Below are the density, mean nearest-neighbour distance and density of states near the Fermi level of 8 crystals that contain thorium. They were calculated, not measured. The method was r2SCAN, and the program was the unnamed code.

| crystal | structure | density (g/cm³) | mean nearest-neighbour distance (Å) | DOS within 0.2 eV of the Fermi level (states/eV per atom) |
|---|---|---|---|---|
| ThGe2 | Cmcm | 8.9 | 2.8297 | 0.32 |
| ThGe2 | I4_1/amd | 9.1 | 2.7330 | 0.52 |
| ThRu3Si2 | P6/mmm | 10.0 | 2.5538 | 0.54 |
| ThInNi | P-62m | 10.5 | 2.8511 | 0.51 |
| ThPb | CsCl type | 12.0 | 3.4057 | 1.67 |
| ThRu2 | cubic Laves | 13.0 | 2.8544 | 1.18 |
| ThRh2 | cubic Laves | 13.2 | 2.8482 | 0.90 |
| Th2Au3Pd | P-6m2 | 14.3 | 2.8916 | 0.71 |

Crystals with a higher density mostly have a larger mean nearest-neighbour distance as well. An exception appears with ThRu3Si2 and ThGe2 (Cmcm). With 10.0 g/cm³, ThRu3Si2 has the higher density, while ThGe2 (Cmcm) has 8.9 g/cm³. The mean nearest-neighbour distance of ThRu3Si2, 2.5538 Å, is smaller than the 2.8297 Å of ThGe2 (Cmcm). The mean nearest-neighbour distance ranges from 2.5538 Å for ThRu3Si2 to 3.4057 Å for ThPb.